Point defects in crystals that contain cobalt and their calculated change in volume per atom and distance to the site's neighbours

Calculations with MACE-MPA-0 in MACE 0.3.16 supply the change in volume per atom and distance to the site's neighbours of 13 point defects in crystals that contain cobalt, and these values make up the table below.

```
crystal,crystal structure,defect,change in volume (%),mean distance to neighbours (Å)
AlCo,P-3m1,16.7% Sn,7.9,2.93
CoTe2,Pnnm,"Cd-doped, cell of 24 atoms",5.6,2.89
CrCo2Si,Heusler,"Nb-doped, cell of 32 atoms",1.6,2.50
CoSe2,Pa-3,6.25% Te,1.6,2.52
Co,hcp,6.25% Ge,1.4,2.53
Al3CoNi2,P-3m1,"Zn-doped, cell of 36 atoms",1.2,2.59
CoNiCu,P3m1,25% Fe,1.1,2.52
CoNiCu2,Cm,"Zn-doped, cell of 24 atoms",0.9,2.56
Co2Mo,cubic Laves,"Cu-doped, cell of 24 atoms",0.7,2.36
Co23B6,Fm-3m,"Ni-doped, cell of 29 atoms",0.1,2.36
NbCo2,I4_1/amd,"25% Mn, −1% biaxial strain in the (001) plane",0.0,2.36
Zr6In2Co,P-62m,25% Mg,-0.2,3.13
Al5Co2,P6_3/mmc,"Si-doped, cell of 28 atoms",-0.5,2.77
```

No consistent connection between the change in volume per atom and the distance to the site's neighbours can be discerned in these data.